### Films with (010) faces that contain fluorine: ionisation energy and minimum direct gap

For 8 films with (010) faces that contain fluorine I have computed the ionisation energy and minimum direct gap with PBE, using CP2K. The results are collected in the table below.

| crystal | crystal structure | film | ionisation energy (eV) | minimum direct gap (eV) |
|---|---|---|---|---|
| Ca2ClF3(010) | – | 7 Å, Cl at the surface | 8.03 | 5.7 |
| CaF2(010) | – | 7 Å, F at the surface | 7.95 | 6.7 |
| Sr2Cl3F(010) | – | 13 Å, F at the surface | 6.49 | 5.0 |
| Ca2HF3(010) | – | 8 Å, H at the surface | 5.51 | 3.8 |
| Cs4RbF5(010) | C2/m | 4.3 Å | 5.08 | 4.2 |
| Ca2BrF3(010) | – | 7 Å, Br at the surface | 7.65 | 4.8 |
| YF3(010) | Pnma | 10.4 Å | 9.29 | 7.2 |
| Sr2Ca2H7F(010) | – | 14 Å, F at the surface | 4.05 | 3.1 |

A larger minimum direct gap goes, in most cases, with a higher ionisation energy. Consider CaF2(010) and Ca2ClF3(010). The minimum direct gap is 6.7 eV for CaF2(010) and 5.7 eV for Ca2ClF3(010), so CaF2(010) has the larger minimum direct gap. Its ionisation energy, however, is lower: 7.95 eV, as against 8.03 eV.